### Crystals of two elements: density and band gap

We look at 9 crystals of two elements. The table gives their density and band gap. The values were calculated in VASP with PBE0.

| crystal | structure | density (g/cm³) | band gap (eV) |
|---|---|---|---|
| GaSb | I-4m2 | 6.87 | 0.0 |
| MoSe | rock salt | 8.53 | 0.0 |
| PbS | WC type | 7.43 | 1.2 |
| BaTe | rock salt | 4.99 | 3.0 |
| K2S | antifluorite | 1.80 | 4.0 |
| MgSe | zinc blende | 3.26 | 4.3 |
| NaH | zinc blende | 1.14 | 5.3 |
| SrO | rock salt | 5.01 | 5.5 |
| KCl | zinc blende | 1.44 | 6.8 |

The density ranges from 1.14 g/cm³ for NaH to 8.53 g/cm³ for MoSe. The density and the band gap mostly move in opposite ways. A crystal with a higher density usually has a smaller band gap. The trend has exceptions. One is SrO. Its density is 5.01 g/cm³, above the 1.80 g/cm³ of K2S. But its band gap, 5.5 eV, is larger than the 4.0 eV of K2S.